**Computed electron affinity, ionisation energy and band gap of single layers that contain selenium**

For 13 single layers that contain selenium, the electron affinity, ionisation energy and band gap were computed with VASP 6.6.1 using HSEsol. The values are collected in the table below. The structures used here are those obtained from a preceding relaxation with PBE.

```
crystal      electron affinity (eV)  ionisation energy (eV)  band gap (eV)
As2Se3                          3.5                    6.11           2.56
WMoTe2Se2                       3.7                    5.34           1.68
Al4Ga2Se3S3                     3.8                    6.58           2.81
Al2SeS                          3.9                    6.59           2.73
MoSe2                           3.9                    5.83           1.95
InCuSe2                         4.1                    6.12           2.05
GaInSeS                         4.5                    6.61           2.13
ZrHfSeS5                        4.6                    6.36           1.78
Sc2Se2S                         4.8                    6.97           2.13
Hf2Se3S                         4.9                    6.28           1.37
Sn2Se3S                         5.2                    6.64           1.41
Ti3Se5S                         5.4                    6.87           1.48
GeSnSe2S2                       5.6                    6.46           0.86
```

- A larger electron affinity generally goes along with a smaller band gap in this table.
- Counter to this trend, the electron affinity of GaInSeS (4.5 eV) is larger than that of WMoTe2Se2 (3.7 eV), and yet the band gap of GaInSeS (2.13 eV) is larger than that of WMoTe2Se2 (1.68 eV).
- A further exception is provided by Sc2Se2S and MoSe2. Although Sc2Se2S has the larger electron affinity (4.8 eV against 3.9 eV), its band gap is larger than that of MoSe2 (2.13 eV against 1.95 eV).
- At the upper end of the band gap values stands Al4Ga2Se3S3 with 2.81 eV. The lower end is held by GeSnSe2S2, with 0.86 eV.